### Iodine-doped crystals: change in volume per atom and maximum gap near the Fermi level

Calculations with r2SCAN in VASP 6.6.1 gave the change in volume per atom and maximum gap near the Fermi level of 14 iodine-doped crystals, which are collected in this table.

| crystal | crystal structure | defect | change in volume (%) | max. gap near the Fermi level (eV) |
|---|---|---|---|---|
| Mg2SeS | P-4m2 | I-doped, cell of 32 atoms | 2.2 | 3.159 |
| Mg3ZnTe4 | P-43m | I-doped, cell of 32 atoms | 1.5 | 2.344 |
| Zn2SeS | P-4m2 | I-doped, cell of 32 atoms | 4.6 | 2.077 |
| YBi2ClO4 | P4/mmm | I-doped, cell of 32 atoms | 3.1 | 1.772 |
| TaCu3S4 | P-43m | I-doped, cell of 32 atoms | 1.7 | 1.661 |
| Sc2SeO2 | I4/mmm | I-doped, cell of 25 atoms | 2.1 | 1.588 |
| Cs2AgAuCl6 | I4/mmm | I-doped, cell of 30 atoms | 2.9 | 1.516 |
| SnS2 | Fd-3m | I-doped, cell of 48 atoms | 1.3 | 1.401 |
| Cd2SeS | P-4m2 | I-doped, cell of 32 atoms | 3.6 | 1.200 |
| Ga7Te10 | R32 | I-doped, cell of 34 atoms | 1.1 | 1.139 |
| BaScCuSe3 | Cmcm | I-doped, cell of 36 atoms | 2.1 | 1.028 |
| CuBSe2 | I-42d | I-doped, cell of 32 atoms | 2.3 | 0.727 |
| PbSe | rock salt | I-doped, cell of 32 atoms | 1.8 | 0.630 |
| AgInTe2 | I-42d | I-doped, cell of 32 atoms | 1.7 | 0.469 |

The change in volume per atom ranged from 1.1 % for I-doped Ga7Te10 to 4.6 % for I-doped Zn2SeS. In this set of crystals, the maximum gap near the Fermi level gave no clear indication of the change in volume per atom. Of the crystals in the table, 3 contain tellurium. Their change in volume per atom averaged 1.4 %, whereas the others averaged 2.5 %.